Each row is one of 9 crystals of four elements. The columns give the maximum zone-centre phonon frequency without LO shift and volume per atom. These are calculated values, obtained with MACE-MPA-0 in MACE.

```
crystal      structure  max. phonon at Γ, no LO shift (cm⁻¹)  volume per atom (Å³)
Mg2CrMoO8        I-4m2                                   932                 12.48
Sc2TiPbO6          R32                                   697                 13.06
Ca2TiNbO6       P4/mmm                                   611                 12.53
Zr4NiPt3Ge4        R3m                                   240                 19.19
CsLi2CuO2       I4/mmm                                   605                 14.51
Ti2NbVO8          Cmm2                                   763                 11.24
AlGa2Ag3O6        C2/m                                   620                 12.19
HfFeCoNi          P4mm                                   205                 13.85
HfNbPb2O6        Fm-3m                                   692                 14.12
```

As a rule of thumb, a larger volume per atom comes with a lower maximum zone-centre phonon frequency without LO shift in this table. Some crystals do not follow it. Compare Sc2TiPbO6 and AlGa2Ag3O6. Sc2TiPbO6 has the larger volume per atom, 13.06 Å³ against 12.19 Å³. But its maximum zone-centre phonon frequency without LO shift is higher, 697 cm⁻¹ against 620 cm⁻¹.